**Crystals of two elements: Poisson's ratio, entropy at 298 K, basal-plane thermal expansion coefficient at 300 K and longitudinal speed of sound**

Below are Poisson's ratio, entropy at 298 K, basal-plane thermal expansion coefficient at 300 K and longitudinal speed of sound for 12 crystals of two elements, as obtained from calculations with PBEsol in Quantum ESPRESSO.

| crystal | Poisson's ratio | entropy at 298 K (J/(K·mol of atoms)) | basal-plane thermal expansion coefficient at 300 K (×10⁻⁶/K) | longitudinal speed of sound (km/s) |
|---|---|---|---|---|
| MoC (WC type) | 0.22 | 13.1 | 4 | 9.023 |
| SiO2 (P4_32_12) | -0.23 | 15.6 | 24 | 5.418 |
| CaZn5 (P6/mmm) | 0.23 | 37.4 | 23 | 4.792 |
| NbRh (P4/mmm) | 0.34 | 34.6 | 10 | 5.864 |
| IrRu2 (CdI2 type) | 0.23 | 31.7 | 7 | 6.483 |
| NbC (WC type) | 0.34 | 19.5 | 7 | 7.462 |
| NbC (NiAs type) | 0.30 | 17.5 | 5 | 8.038 |
| SiC (P-6m2) | 0.19 | 9.7 | 2 | 11.593 |
| SrZn5 (P6/mmm) | 0.26 | 39.6 | 25 | 4.285 |
| GaSb (wurtzite) | 0.25 | 38.9 | 6 | 4.045 |
| TaN (NiAs type) | 0.24 | 18.6 | 6 | 6.580 |
| Na3P (P6_3/mmc) | 0.25 | 36.2 | 37 | 5.069 |

SrZn5 has the highest entropy at 298 K, at 39.6 J/(K·mol of atoms). SiC has the lowest, at 9.7 J/(K·mol of atoms). The data show a tendency for longitudinal speed of sound to decrease as entropy at 298 K increases: entries with a higher entropy at 298 K mostly have a lower longitudinal speed of sound. NbC (WC type) and SiO2 do not follow this tendency. NbC (WC type) has the higher entropy at 298 K (19.5 J/(K·mol of atoms) against 15.6 J/(K·mol of atoms)), but its longitudinal speed of sound is higher (7.462 km/s against 5.418 km/s). Of the crystals listed, 4 contain carbon. Their mean entropy at 298 K is 14.9 J/(K·mol of atoms), against 31.6 J/(K·mol of atoms) for the others.